A table of electronic permittivity, band gap and static permittivity for crystals that contain sodium

Using Quantum ESPRESSO with PBE, we obtained the electronic permittivity, band gap and static permittivity of 6 crystals that contain sodium, listed below. Mean atomic masses are taken from the chemical formulas rather than from the calculations.

| crystal | structure | electronic relative permittivity | band gap (eV) | static relative permittivity | mean atomic mass (u) |
|---|---|---|---|---|---|
| Na3LiBr4 | P-43m | 2.4 | 4.246 | 4.30 | 49.44 |
| NaCl | P6_3/mmc | 2.2 | 4.729 | 4.62 | 29.22 |
| NaAg3Cl4 | P-43m | 3.2 | 1.855 | 6.07 | 61.05 |
| NaCl | NiAs type | 2.5 | 4.374 | 7.34 | 29.22 |
| NaLiSe | half-Heusler | 4.1 | 2.505 | 8.69 | 36.30 |
| NaLi3I4 | Pm-3m | 3.9 | 3.969 | 55.16 | 68.93 |

The electronic permittivity and the band gap broadly move in opposite directions: where the electronic permittivity is higher, the band gap is mostly smaller. An exception appears for NaCl (NiAs type) and Na3LiBr4, where NaCl (NiAs type) has the higher electronic permittivity (2.5 against 2.4) but a larger band gap (4.374 eV against 4.246 eV). The band gap ranges from 1.855 eV for NaAg3Cl4 to 4.729 eV for NaCl (P6_3/mmc).